The density and maximum zone-centre phonon frequency without LO shift shown here were calculated for 10 crystals of two elements with LAMMPS at the MEAM level. The mean atomic mass needs no calculation, since it follows from each formula.

```
crystal,structure,density (g/cm³),mean atomic mass (u),"max. phonon at Γ, no LO shift (cm⁻¹)"
SiC,P6_3mc,3.22,20,1205
SiC,zinc blende,3.21,20,1140
TiC,rock salt,4.61,30,695
TiAl,P4/nmm,3.69,37,357
Al2Ni,CdI2 type,4.43,38,314
TiV,R-3m,5.01,49,285
NbC,rock salt,7.35,52,530
Fe3Ni5,Pmm2,8.42,58,299
Ni3Pd2,I4/mmm,10.27,78,282
Cu2Pd5,C2/m,11.45,94,210
```

- For most crystals, the higher the mean atomic mass, the lower the maximum zone-centre phonon frequency without LO shift.
- Compare NbC and Al2Ni. With 52 u, the mean atomic mass of NbC is higher than the 38 u of Al2Ni, yet its maximum zone-centre phonon frequency without LO shift, 530 cm⁻¹, is higher than 314 cm⁻¹.
- Averaged over the 4 crystals that contain carbon, the maximum zone-centre phonon frequency without LO shift is 892 cm⁻¹. For the remaining crystals it is 291 cm⁻¹.